**Crystals of four elements: calculated minimum direct gap and formation energy**

For 12 crystals of four elements, the minimum direct gap and formation energy were calculated with r2SCAN using GPAW 26.7.0, and the values are given below. Unlike the other columns, the mean atomic mass follows directly from the formula.

```
crystal      structure  minimum direct gap (eV)  mean atomic mass (u)  formation energy (eV/atom)
AlGa2In3Sb6         Cm                      0.2                103.45                       -0.23
ZnBeHgTe3           Cm                      1.4                109.63                       -0.40
CdHgSeS           Pmm2                      0.4                106.01                       -0.52
CaMgMo2N6           Cm                      0.5                 34.03                       -0.62
SrCaOsH6         F-43m                      2.9                 36.00                       -0.69
K2CdSiS4         I-42m                      2.6                 43.37                       -1.04
Ba2TaBiO6         Amm2                      1.1                 76.06                       -2.63
Ca2HfSnO6         C2/m                      4.8                 47.34                       -3.05
BaHfAl2O6          R32                      3.8                 46.58                       -3.10
TaNbAl2O8           P2                      4.0                 37.98                       -3.13
Sr3HfTi2O9        Cmmm                      2.9                 45.41                       -3.48
LuYAl2O6         I-42m                      4.4                 41.38                       -3.54
```

Crystals with a larger minimum direct gap tend to have a lower formation energy. One exception is given by Ca2HfSnO6, whose minimum direct gap (4.8 eV) is larger than that of Sr3HfTi2O9 (2.9 eV) while its formation energy (-3.05 eV/atom) is higher than that of Sr3HfTi2O9 (-3.48 eV/atom). A deviation of the same kind is observed for ZnBeHgTe3 relative to CaMgMo2N6. The minimum direct gap of ZnBeHgTe3 is larger, at 1.4 eV against 0.5 eV, but a higher formation energy is obtained for it (-0.40 eV/atom against -0.62 eV/atom). Of all entries, Ca2HfSnO6 has the largest minimum direct gap, at 4.8 eV, while AlGa2In3Sb6 has the smallest, at 0.2 eV.